**Films that contain hafnium: density of states near the Fermi level and work function**

This section reports the density of states near the Fermi level and work function of 9 films that contain hafnium. The values were computed at the LDA level using GPAW 26.7.0. Structural relaxation preceded these calculations and was done with PBEsol.

```
crystal	crystal structure	film	DOS within 0.2 eV of the Fermi level (states/eV per atom)	work function (eV)
HfRu(110)	CsCl type	9.1 Å	0.618	4.65
HfNi3Si4(001)	–	11 Å, Hf at the surface	0.389	4.48
Hf2Au(001)	I4/mmm	11.5 Å	1.380	4.26
HfAl2(10-10)	P6_3/mmc	4.5 Å	0.813	4.12
ZrHfIn2(010)	P2_1/m	10.2 Å	0.790	4.11
HfTiSi(001)	Cmcm	10.7 Å	1.205	4.09
HfWO4(010)	Cmmm	10.4 Å	0.690	3.95
HfTi3N4(010)	C2/m	4.6 Å	0.566	3.66
Hf4Ta6C5(11-20)	–	8 Å, Hf at the surface	0.899	3.50
```

There is no discernible relation between the density of states near the Fermi level and the work function in these data. The density of states near the Fermi level ranges from 0.389 states/eV per atom for HfNi3Si4(001) to 1.380 states/eV per atom for Hf2Au(001).